## Worked example: change in volume per atom and distance to the site's neighbours of point defects in crystals that contain sulfur

The table below lists the change in volume per atom and distance to the site's neighbours of 18 point defects in crystals that contain sulfur, all calculated with r2SCAN in VASP 6.6.1.

```
crystal       crystal structure                      defect  change in volume (%)  mean distance to neighbours (Å)
Y4Sb2S3                   P-6m2                      25% Ge                 -1.02                           2.9962
Cu2HgSnS4                 I-42m  Ag-doped, cell of 32 atoms                 -0.84                           2.5176
Ta3S5                        P1                      10% Cl                  1.78                           2.5444
SnPb4Te2S3                 Fmm2  Sb-doped, cell of 30 atoms                  2.41                           3.1319
ZnCd2S3                    P3m1  As-doped, cell of 24 atoms                  0.74                           2.5838
ZnHgTeS                     R3m  Al-doped, cell of 28 atoms                 -0.55                           2.3914
Cd4SeS3                    P3m1                    6.25% Al                 -0.31                           2.3924
ZnS                         R3m                       20% B                 -6.84                           2.1428
Hg5TeS4                   I-4m2                      25% As                  1.32                           2.6060
RbLaS2                     R-3m   Y-doped, cell of 28 atoms                 -1.62                           2.8034
ZnCu2GeSe2S2             Pmn2_1                       25% I                  7.93                           2.7666
Zn2CdS3                    P3m1  Sb-doped, cell of 24 atoms                  1.23                           2.6976
SnSeS                      Imma  Sb-doped, cell of 24 atoms                 -0.01                           2.6751
Sr2GeS4                  P2_1/m  Pb-doped, cell of 28 atoms                  0.14                           3.0421
Ag3AsS4                   P-43m  Bi-doped, cell of 32 atoms                  2.59                           2.5697
GeCS4                       I-4  In-doped, cell of 30 atoms                  1.75                           2.4831
InS                        Pnnm                      25% Te                 -6.19                           2.7313
ScCuTeS                    Pmm2  Pb-doped, cell of 32 atoms                  3.87                           2.6886
```

Of all the crystals listed, Sb-doped SnPb4Te2S3 has the largest distance to the site's neighbours, 3.1319 Å, while ZnS with 20% B has the smallest, 2.1428 Å. The change in volume per atom and the distance to the site's neighbours do not seem to follow each other here in any clear way.